**Results for crystals of space group I4/mmm that contain bromine: effective electron mass, band gap and density**

I ran r2SCAN calculations in the unnamed code for 9 crystals of space group I4/mmm that contain bromine, and the table gives their effective electron mass, band gap and density. Calculations of this kind do not show whether all of these crystals can be made, and some of them exist only on paper.

```
crystal     electron mass (mₑ)  band gap (eV)  density (g/cm³)
Li5BrCl4                 0.448          6.603             2.43
Cs3Na2Br5                0.404          4.296             3.39
Na5BrCl4                 0.389          5.556             2.44
Rb3Na2Br5                0.386          4.555             3.21
K3Na2Br5                 0.378          4.802             2.87
K4IBr2Cl                 0.353          4.594             3.04
Ag5BrCl4                 0.270          1.154             5.76
Cs2Pb2I5Br               0.184          1.728             4.69
Na2PdI2Br4               0.122          0.380             4.11
```

Of the crystals in the table, Ag5BrCl4 has the highest density, at 5.76 g/cm³, and Li5BrCl4 has the lowest density, at 2.43 g/cm³. Where the band gap is larger, the density is mostly lower. The tendency does not hold for Ag5BrCl4 and Na2PdI2Br4. With 1.154 eV against 0.380 eV, Ag5BrCl4 has the larger band gap, but its density, 5.76 g/cm³, is higher than that of Na2PdI2Br4, 4.11 g/cm³. Along K3Na2Br5 2.87 g/cm³, Rb3Na2Br5 3.21 g/cm³, Cs3Na2Br5 3.39 g/cm³, where one element moves down its group, the density rises step by step.